For each of 9 films that contain phosphorus, the band gap, electron affinity and ionisation energy given in the table were obtained from LDA calculations carried out with CP2K 2026.2. Prior to these calculations, all structures were relaxed with r2SCAN.

```
crystal            crystal structure    film  band gap (eV)  electron affinity (eV)  ionisation energy (eV)
Ga5As2P3(100)                     C2  17.5 Å          1.004                   3.834                     4.8
Al4As3P(010)                      Cm   9.9 Å          1.665                   3.931                     5.6
AlGa3PN3(010)                     Cm   6.7 Å          1.577                   4.000                     5.6
Al2In2BP5(010)                    Cm   3.8 Å          1.769                   4.059                     5.8
In3SbAsP(010)                     Cm   8.7 Å          0.886                   4.132                     5.0
AlGa2In2P5(11-20)                R3m   7.9 Å          1.278                   4.255                     5.5
Al2InP3(100)                    Imm2   7.9 Å          1.447                   4.325                     5.8
AlInP2(100)                    P-4m2  18.0 Å          1.000                   4.434                     5.4
Ga5As3P2(100)                   Imm2   5.9 Å          0.310                   4.975                     5.3
```

The mean ionisation energy is 5.6 eV for the 6 entries that contain aluminium and 5.0 eV for all other entries. For most pairs of crystals in the table, the one with the higher ionisation energy also has the larger band gap. Al2InP3(100) and Al4As3P(010) go against this tendency. Al2InP3(100) has the higher ionisation energy of the two (5.8 eV against 5.6 eV). Yet its band gap is smaller: 1.447 eV against 1.665 eV. The comparison of Ga5As3P2(100) with Ga5As2P3(100) gives a further exception. With 5.3 eV, the ionisation energy of Ga5As3P2(100) is higher than the 4.8 eV of Ga5As2P3(100), whereas the band gap of Ga5As3P2(100), at 0.310 eV, is smaller than that of Ga5As2P3(100), at 1.004 eV.